Calculated electron mean free path at 300 K, shear modulus and transverse speed of sound of crystals of three elements

All entries in the table come from r2SCAN calculations in the unnamed plane-wave code and give the electron mean free path at 300 K, shear modulus and transverse speed of sound of 8 crystals of three elements.

\begin{tabular}{lrrrr}
\hline
crystal & structure & electron mean free path at 300 K (nm) & shear modulus (GPa) & transverse speed of sound (km/s) \\
\hline
Hf2TiC3 & P-3m1 & 21 & 189.21 & 4.264 \\
BaTaO3 & cubic perovskite & 16 & 98.18 & 3.325 \\
CuAgSn & half-Heusler & 14 & 23.41 & 1.670 \\
ScHfN2 & P4/mmm & 11 & 189.71 & 4.554 \\
ZrTaAl2 & P4/mmm & 9 & 70.42 & 3.039 \\
TiTaC2 & P4/mmm & 6 & 231.27 & 4.845 \\
La3YN & Pm-3m & 2 & 28.52 & 2.181 \\
TiAlNi2 & Heusler & 2 & 73.68 & 3.396 \\
\hline
\end{tabular}

A higher transverse speed of sound mostly goes with a higher shear modulus, though not in every case. Compared with BaTaO3, TiAlNi2 has a higher transverse speed of sound (3.396 km/s versus 3.325 km/s) and yet a lower shear modulus (73.68 GPa versus 98.18 GPa). The 3 crystals that contain titanium have a mean transverse speed of sound of 4.168 km/s, the others one of 2.954 km/s. CuAgSn sits at the bottom of the transverse speed of sound range with 1.670 km/s, and TiTaC2 at the top with 4.845 km/s.